Calculations with GFN1-xTB, run in tblite, gave the density and volume per atom of 10 crystals that contain aluminium, which are listed in the table.

| crystal | structure | density (g/cm³) | volume per atom (Å³) |
|---|---|---|---|
| Al5GaP6 | P-4m2 | 2.5 | 21.605 |
| Al5InAs3P3 | Pm | 3.5 | 22.178 |
| AlGaInP3 | C222 | 3.6 | 23.140 |
| AlB3As2N6 | P3m1 | 3.7 | 10.847 |
| AlGaAsP | Pmc2_1 | 3.8 | 22.184 |
| GaAl3As4 | Cm | 4.2 | 22.236 |
| AlInAsP | Cm | 4.4 | 23.614 |
| Al3GaSbAs3 | Cm | 4.5 | 23.166 |
| Ga3AlAs4 | Pm | 4.8 | 23.407 |
| Al2In3As4N | R3m | 5.3 | 22.354 |

In this set, the volume per atom was largest for AlInAsP, with 23.614 Å³, and smallest for AlB3As2N6, with 10.847 Å³. On the whole, the density was higher where the volume per atom was larger, although the tendency was not strict. Comparing AlInAsP with Al2In3As4N went against the tendency: the volume per atom of AlInAsP was larger (23.614 Å³ against 22.354 Å³), yet its density was lower (4.4 g/cm³ against 5.3 g/cm³). A further deviation appeared when Al5InAs3P3 was compared with AlB3As2N6. The density of Al5InAs3P3 came out lower (3.5 g/cm³ against 3.7 g/cm³), although Al5InAs3P3 had the larger volume per atom (22.178 Å³ against 10.847 Å³). Density was obtained as the mean atomic mass divided by the volume per atom. With the mass in u and the volume in Å³, the quotient was multiplied by 1.6605 to give g/cm³. A nearly equal volume per atom did not mean a similar density: AlGaInP3 (23.140 Å³) and Ga3AlAs4 (23.407 Å³) gave a density of 3.6 g/cm³ and 4.8 g/cm³, respectively.